Calculated bulk modulus, elastic constant C33 and c-axis Drude plasma energy for crystals that contain nitrogen

Calculations with PBEsol in the unnamed code provide the bulk modulus, elastic constant C33 and c-axis Drude plasma energy of 10 crystals that contain nitrogen, which are given in the table below.

| crystal | bulk modulus (GPa) | C33 (GPa) | c-axis Drude plasma energy (eV) |
|---|---|---|---|
| TaVN (P3m1) | 266.22 | 458.39 | 5.44 |
| ZrVN (P4/nmm) | 233.43 | 444.95 | 4.91 |
| Mo2AsN (P-6m2) | 265.35 | 527.86 | 6.34 |
| W2MoN3 (P-6m2) | 385.31 | 726.20 | 7.08 |
| Ti3N2 (R-3m) | 214.78 | 423.32 | 2.83 |
| Zr2NbCN2 (P-3m1) | 277.86 | 463.97 | 5.91 |
| VN (WC type) | 362.34 | 954.40 | 1.66 |
| HfTi2CN2 (I4mm) | 273.68 | 534.58 | 3.87 |
| Ti2MoN3 (I4/mmm) | 321.61 | 674.86 | 5.80 |
| TaMoN (P3m1) | 283.09 | 448.07 | 7.20 |

A tendency can be seen in the table: a higher bulk modulus mostly comes with a higher elastic constant C33. TaMoN and Mo2AsN form an exception: with bulk modulus values of 283.09 GPa and 265.35 GPa, the elastic constant C33 of TaMoN (448.07 GPa) is lower than that of Mo2AsN (527.86 GPa). Of the crystals listed, W2MoN3 has the highest bulk modulus, 385.31 GPa, and Ti3N2 the lowest, 214.78 GPa.